This screening covered 7 crystals that contain magnesium. Their transverse speed of sound, elastic constant C44, shear modulus and elastic constant C13 were computed with PET-OMat-S in UPET and are collected in the table.

\begin{tabular}{lrrrrr}
\hline
crystal & structure & transverse speed of sound (km/s) & C44 (GPa) & shear modulus (GPa) & C13 (GPa) \\
\hline
MgSnN2 & R-3m & 4.21 & 89.94 & 109 & 43 \\
Mg3FeS8 & R-3 & 3.87 & 49.41 & 46 & 49 \\
CaMg2P2 & P-3m1 & 4.19 & 43.45 & 40 & 28 \\
Mg4SnSe3S2 & R-3m & 2.97 & 39.17 & 36 & 39 \\
Mg3AlSi8 & R-3m & 3.95 & 29.24 & 37 & 29 \\
MgCdCu2O4 & R3m & 2.17 & 16.61 & 25 & 77 \\
Mg4As2Te & P-6m2 & 1.80 & 3.71 & 9 & 15 \\
\hline
\end{tabular}

Sorting the table by elastic constant C44 shows the shear modulus mostly increasing along with it. The rule does not hold for every pair. Although Mg4SnSe3S2 has the higher elastic constant C44 (39.17 GPa, compared with 29.24 GPa for Mg3AlSi8), its shear modulus of 36 GPa is lower than the 37 GPa of Mg3AlSi8. MgSnN2 has the highest shear modulus in the set, at 109 GPa, while the lowest shear modulus belongs to Mg4As2Te, at 9 GPa.